Let me start with what is in the table: 10 single layers and their minimum direct gap and ionisation energy, each value from a PySCF calculation with PBEsol.

\begin{tabular}{lrr}
\hline
crystal & minimum direct gap (eV) & ionisation energy (eV) \\
\hline
Bi2S3 & 1.454 & 6.35 \\
Bi2Se3 & 1.274 & 5.91 \\
As2S3 & 2.258 & 5.52 \\
Bi2Te3 & 1.207 & 5.37 \\
Bi2Sb2Te5Se & 1.036 & 5.14 \\
SnBiSbTe4 & 0.803 & 5.01 \\
FePS3 & 0.318 & 4.77 \\
PbBi2Te4 & 1.105 & 4.54 \\
As2Te3 & 1.022 & 4.37 \\
SnBi2Te4 & 0.826 & 4.24 \\
\hline
\end{tabular}

If we look down the minimum direct gap column, As2S3 has the largest minimum direct gap, 2.258 eV, while FePS3 has the smallest minimum direct gap, 0.318 eV. There's a trend here: go to a higher ionisation energy and the minimum direct gap tends to be larger too. Not every pair fits. With 5.01 eV, SnBiSbTe4 has a higher ionisation energy than PbBi2Te4 (4.54 eV), and still its minimum direct gap of 0.803 eV is smaller than that of PbBi2Te4, 1.105 eV. If you put FePS3 next to As2Te3, you see the tendency fail again. The ionisation energy of FePS3 is higher (4.77 eV against 4.37 eV), but its minimum direct gap (0.318 eV) is smaller than that of As2Te3 (1.022 eV).